This memo covers 10 crystals of space group P-4m2. Their band gap, lattice parameter a, elastic constant C33 and elastic constant C13 come from PBE+D3(BJ) calculations run in VASP and are given in the table that follows.

| crystal | band gap (eV) | a (Å) | C33 (GPa) | C13 (GPa) |
|---|---|---|---|---|
| CdHgI4 | 1.454 | 4.4006 | 15.16 | 11 |
| MgHgI4 | 1.752 | 4.3533 | 14.77 | 10 |
| HgICl | 0.741 | 4.3505 | 14.20 | 14 |
| HgIBr | 0.858 | 4.3342 | 15.11 | 12 |
| CdIBr | 1.845 | 4.2924 | 13.95 | 11 |
| ZnHgI4 | 1.542 | 4.2546 | 16.55 | 10 |
| Al2SbAs | 0.707 | 4.1807 | 92.96 | 47 |
| CuIBr | 0.000 | 3.8054 | 24.86 | 16 |
| SiPbS4 | 0.584 | 3.5834 | 27.39 | 16 |
| SiGeS4 | 1.407 | 3.4123 | 27.62 | 11 |

The table shows an inverse tendency between elastic constant C13 and band gap. A higher elastic constant C13 mostly comes with a smaller band gap. When CdIBr and ZnHgI4 are compared, the tendency is reversed: CdIBr has the higher elastic constant C13, 11 GPa against 10 GPa, yet its band gap is larger, 1.845 eV against 1.542 eV. The mean elastic constant C13 is 12 GPa among the 7 crystals that contain iodine and 25 GPa among those that do not.

As a rule, PBE+D3(BJ) underestimates band gaps compared with measurement.